# Crystals that contain lithium: calculated Young's modulus and elastic constant C33

Listed below are the Young's modulus and elastic constant C33 of 17 crystals that contain lithium, as calculated using PET-OMat-S and the UPET code.

| crystal | structure | Young's modulus (GPa) | C33 (GPa) |
|---|---|---|---|
| LiLa2NiSb4 | P-4m2 | 75 | 70.4 |
| LiAlSe2 | R3m | 41 | 45.3 |
| Li2HgI4 | P-42m | 12 | 14.7 |
| Li2VSe2 | P-4m2 | 30 | 38.6 |
| LiCdCu6 | P4/mmm | 76 | 107.1 |
| Li2NbVSe6 | P4/m | 23 | 120.5 |
| LiAl2AgTe4 | I-4 | 38 | 44.3 |
| LiY2ZnIn2 | P-6m2 | 74 | 62.3 |
| Li3Nb2Ir3B | R3m | 141 | 267.6 |
| BaCaLi2As2 | P-3m1 | 71 | 63.0 |
| CaLiGa | P-6m2 | 37 | 32.5 |
| LiCdAgSiSe4 | I-4 | 43 | 50.7 |
| LiMgP | P4/nmm | 109 | 109.9 |
| LiRu3Si2 | P6/mmm | 109 | 285.0 |
| Li4BrCl3 | R-3m | 46 | 60.7 |
| LiPdPt6 | P4/mmm | 204 | 274.4 |
| LiCu2 | P6/mmm | 50 | 186.5 |

For most of the crystals, a higher Young's modulus goes together with a higher elastic constant C33. One departure from the trend involves Li4BrCl3 and Li2NbVSe6: Li4BrCl3 has the higher Young's modulus of the two (46 GPa versus 23 GPa) but the lower elastic constant C33 (60.7 GPa versus 120.5 GPa). The Young's modulus is highest for LiPdPt6 (204 GPa) and lowest for Li2HgI4 (12 GPa). Averaged over the 4 crystals that contain selenium, the Young's modulus is 34 GPa, and over the others 80 GPa.